We calculate Young's modulus, elastic constant C11 and volume per atom for 6 crystals that contain hafnium with rev-vdW-DF2, running CP2K 2026.2, and list the results below.

| crystal | structure | Young's modulus (GPa) | C11 (GPa) | volume per atom (Å³) |
|---|---|---|---|---|
| HfTaC2 | P4/mmm | 529.55 | 574.3 | 11.57 |
| HfTiN2 | P4/mmm | 436.46 | 504.8 | 10.63 |
| SrHfO3 | cubic perovskite | 263.80 | 349.7 | 13.88 |
| CaHfAs2 | R-3m | 124.19 | 141.5 | 22.80 |
| ZrHfSe2S2 | P3m1 | 65.17 | 133.3 | 23.49 |
| HfTeSe | P3m1 | 54.27 | 98.3 | 28.09 |

The elastic constant C11 and the volume per atom tend to move in opposite directions: a higher elastic constant C11 usually comes with a smaller volume per atom. Not every pair follows the pattern. For HfTaC2 and HfTiN2, the elastic constants C11 are 574.3 GPa and 504.8 GPa, so HfTaC2 has the higher elastic constant C11, yet the volumes per atom are 11.57 Å³ and 10.63 Å³, and the volume per atom of HfTaC2 is the larger one.